# Exercise: elastic constant C11 and elastic constant C12 for a set of crystals that contain nickel

The elastic constant C11 and elastic constant C12 of 16 crystals that contain nickel appear in the table that follows. They come from calculations with SevenNet-0, carried out in SevenNet. Unlike the other columns, the mean atomic mass needs no calculation beyond the formula itself.

| crystal | C11 (GPa) | C12 (GPa) | mean atomic mass (u) |
|---|---|---|---|
| NiCu4Ag2Pt (P4/mmm) | 210 | 55.47 | 90 |
| MgZrNi2Sb2 (R3m) | 146 | 81.80 | 79 |
| Mn3Ni2PtSb3 (P3m1) | 134 | 90.05 | 94 |
| Ni2CuS4 (spinel) | 139 | 95.66 | 44 |
| FeCo4Ni (P3m1) | 202 | 95.96 | 58 |
| FeCoNi2 (F-43m) | 142 | 131.74 | 58 |
| NiPd2IrGe2 (P-4m2) | 163 | 136.51 | 102 |
| Ni4RuSi10 (R-3m) | 174 | 137.73 | 41 |
| MnFeCo4Ni2 (P3m1) | 272 | 151.32 | 58 |
| NiAg2Pt (P3m1) | 237 | 159.09 | 117 |
| HfNi2Sb (Heusler) | 152 | 172.97 | 104 |
| MnNi6Pt (Fm-3m) | 239 | 173.06 | 75 |
| Ni2CuSi (Heusler) | 170 | 177.65 | 52 |
| CoNi3Pt8 (Pm-3m) | 266 | 183.82 | 150 |
| TaCo2Ni (R-3m) | 325 | 227.39 | 89 |
| NiW3 (Fm-3m) | 304 | 281.76 | 153 |

As a general tendency, where the elastic constant C11 is higher, the elastic constant C12 is higher too. Compare NiCu4Ag2Pt with FeCoNi2. The elastic constant C11 of NiCu4Ag2Pt is higher (210 GPa against 142 GPa), while its elastic constant C12 is lower (55.47 GPa against 131.74 GPa). At one end of the range of elastic constants C12 stands NiW3, with 281.76 GPa. At the other end is NiCu4Ag2Pt, with 55.47 GPa.